### Results for crystals of space group C2/m: mean nearest-neighbour distance and band gap

For each of 9 crystals of space group C2/m, the table lists the mean nearest-neighbour distance and band gap. These are computed values, obtained with r2SCAN as implemented in VASP.

| crystal | mean nearest-neighbour distance (Å) | band gap (eV) |
|---|---|---|
| Sn2Pb3S5 | 2.91 | 0.2 |
| NbSb2 | 2.86 | 0.0 |
| Ag3SbTe4 | 2.86 | 0.0 |
| ZrPtSn2S8 | 2.47 | 0.9 |
| SiGe2 | 2.39 | 0.7 |
| ZrHf2WC4 | 2.25 | 0.0 |
| Ba2BiSbO6 | 2.18 | 2.2 |
| LaAlCu2O4 | 1.90 | 1.7 |
| AlGa2Cu3O6 | 1.88 | 1.6 |

As a rule, the band gap is smaller where the mean nearest-neighbour distance is larger, though the rule is not strict. Compare Sn2Pb3S5 with ZrHf2WC4. The mean nearest-neighbour distance of Sn2Pb3S5 is larger (2.91 Å against 2.25 Å), while its band gap is larger (0.2 eV against 0.0 eV), contrary to the tendency. Averaged over the 3 crystals that contain oxygen, the band gap is 1.8 eV. The remaining crystals give a mean of 0.3 eV. Whether each of these crystals can be made is not something these calculations answer. Some of them exist only on paper.